Calculated ionisation energy, electron affinity and band gap of films that contain silver

The following table reports calculated ionisation energy, electron affinity and band gap for 7 films that contain silver, obtained with r2SCAN in VASP. Structural relaxation had been carried out separately with PBE before the properties were computed.

```json
[
  {"crystal": "Li2AgP(0001)", "crystal structure": "P6_3/mmc", "film": "7.7 Å", "ionisation energy (eV)": 2.1, "electron affinity (eV)": 1.8, "band gap (eV)": 0.296},
  {"crystal": "Ba2AgSb(110)", "crystal structure": "Heusler", "film": "14.8 Å", "ionisation energy (eV)": 3.0, "electron affinity (eV)": 2.6, "band gap (eV)": 0.448},
  {"crystal": "NaAgO(110)", "crystal structure": "half-Heusler", "film": "6.0 Å", "ionisation energy (eV)": 3.9, "electron affinity (eV)": 3.3, "band gap (eV)": 0.621},
  {"crystal": "AgSbTe2(11-20)", "crystal structure": "R-3m", "film": "8.7 Å", "ionisation energy (eV)": 4.4, "electron affinity (eV)": 4.0, "band gap (eV)": 0.414},
  {"crystal": "CrAgS2(11-20)", "crystal structure": "R3m", "film": "7.1 Å", "ionisation energy (eV)": 5.4, "electron affinity (eV)": 4.9, "band gap (eV)": 0.499},
  {"crystal": "InAgS2(110)", "crystal structure": "I-42d", "film": "4.2 Å", "ionisation energy (eV)": 6.3, "electron affinity (eV)": 4.0, "band gap (eV)": 2.325},
  {"crystal": "Ag2CO3(001)", "crystal structure": "P2_1/m", "film": "15.0 Å", "ionisation energy (eV)": 6.3, "electron affinity (eV)": 5.3, "band gap (eV)": 1.071}
]
```

Among the crystals considered, Ag2CO3(001) has the largest electron affinity (5.3 eV), whereas Li2AgP(0001) has the smallest electron affinity (1.8 eV). A larger electron affinity is, for most of the crystals, accompanied by a higher ionisation energy. Comparing CrAgS2(11-20) and InAgS2(110) shows a deviation from this behaviour, since CrAgS2(11-20) combines a larger electron affinity (4.9 eV against 4.0 eV) with an ionisation energy that is lower (5.4 eV against 6.3 eV).